**Values of mean nearest-neighbour distance and elastic constant C11 for crystals of three elements**

We calculated mean nearest-neighbour distance and elastic constant C11 for 8 crystals of three elements. The method was PET-OMat-S and the program was UPET. The results are collected in the table below. Unlike the other columns, the mean atomic mass was not computed. It is simply read off from the formula.

```
crystal            mean atomic mass (u)  mean nearest-neighbour distance (Å)  C11 (GPa)
MgVN2 (P6_3/mmc)                     26                                2.075     433.44
VWN2 (P-3m1)                         66                                2.112     571.84
VWN2 (P4/mmm)                        66                                2.120     396.08
Ga3InP4 (P3m1)                       56                                2.408     125.70
MnFe2Ni2 (P4/mmm)                    57                                2.505     276.34
GaCd3C (Pm-3m)                       84                                2.531      69.27
Ga2NiTe4 (P-42m)                    101                                2.556      40.90
Ti3Al2W3 (R32)                       94                                2.586     255.60
```

The highest elastic constant C11 in this set belongs to VWN2 (P-3m1), and the lowest elastic constant C11 belongs to Ga2NiTe4. Their values are 571.84 GPa and 40.90 GPa. On the whole, a larger mean nearest-neighbour distance goes with a lower elastic constant C11 in this table. A few crystals may not follow this. Ti3Al2W3 and GaCd3C go against this tendency. Ti3Al2W3 has the larger mean nearest-neighbour distance of the two (2.586 Å and 2.531 Å), but its elastic constant C11 of 255.60 GPa is higher than that of GaCd3C, which is 69.27 GPa.